### A table of computed maximum gap near the Fermi level, change in volume per atom and distance to the site's neighbours for point defects in crystals that contain tellurium

Using r2SCAN in the unnamed code, we computed the maximum gap near the Fermi level, change in volume per atom and distance to the site's neighbours of 10 point defects in crystals that contain tellurium. The table summarizes these results.

| crystal | crystal structure | defect | max. gap near the Fermi level (eV) | change in volume (%) | mean distance to neighbours (Å) |
|---|---|---|---|---|---|
| Ga4SnSb2Te | I-42m | P-doped, cell of 32 atoms | 0.469 | −2.773 | 2.42 |
| ZnCuAgSnTe4 | I-4 | Ti-doped, cell of 32 atoms | 0.256 | −1.470 | 2.65 |
| MgZn2Te3 | Cm | 16.7% Al | 1.805 | 0.016 | 2.66 |
| Ag2HgSiTe2Se2 | C2 | Li-doped, cell of 32 atoms | 0.469 | −0.863 | 2.69 |
| Zn3CdTe4 | Pm | 16.7% Al | 1.287 | 1.684 | 2.71 |
| ZnTe | wurtzite | Mg-doped, cell of 36 atoms | 1.838 | 0.995 | 2.76 |
| Ga2Te5 | I4/m | Hg-doped, cell of 56 atoms | 1.261 | −0.021 | 2.84 |
| Pb3TeSeS | P3m1 | In-doped, cell of 24 atoms | 0.294 | −0.991 | 2.99 |
| Pb3TeS2 | P-3m1 | Cl-doped, cell of 24 atoms | 0.294 | −0.821 | 3.23 |
| Pb4TeSeS2 | R3m | Br-doped, cell of 32 atoms | 0.662 | 1.135 | 3.23 |

The maximum gap near the Fermi level spans from 0.256 eV for Ti-doped ZnCuAgSnTe4 to 1.838 eV for Mg-doped ZnTe. We observe a positive trend between the maximum gap near the Fermi level and the change in volume per atom. Exceptions may occur. An exception appears for P-doped Ga4SnSb2Te and In-doped Pb3TeSeS. Their maximum gaps near the Fermi level are 0.469 eV and 0.294 eV, so the maximum gap near the Fermi level of P-doped Ga4SnSb2Te is larger. Their changes in volume per atom are −2.773 % and −0.991 %, so the change in volume per atom of P-doped Ga4SnSb2Te is smaller. Averaged over the 4 crystals that contain zinc, the maximum gap near the Fermi level is 1.296 eV. The other crystals give a mean of 0.575 eV.